Calculated volume per atom and formation energy for crystals of three elements

Below are volume per atom and formation energy for 8 crystals of three elements. Every value is a calculated result. The calculations used PBE and were run in SIESTA.

| crystal | volume per atom (Å³) | formation energy (eV/atom) |
|---|---|---|
| SrFe2As2 (I4/mmm) | 18.5 | -0.466 |
| ScBiO3 (R3c) | 14.1 | -2.403 |
| Zr2MoN3 (I4/mmm) | 11.6 | -1.420 |
| K2PdO2 (Immm) | 17.9 | -1.119 |
| TaPO4 (Cmmm) | 9.8 | -1.853 |
| In8Sb3N5 (Pm) | 24.3 | 0.184 |
| BaCa2F6 (P-3m1) | 16.1 | -4.059 |
| Cd3AsP (Cmme) | 25.9 | 0.133 |

The formation energy is highest for In8Sb3N5 (0.184 eV/atom) and lowest for BaCa2F6 (-4.059 eV/atom). Crystals with a larger volume per atom mostly have a higher formation energy as well. The tendency does not hold for every pair. For BaCa2F6, the volume per atom is larger than for Zr2MoN3 (16.1 Å³ and 11.6 Å³), but the formation energy is lower (-4.059 eV/atom and -1.420 eV/atom).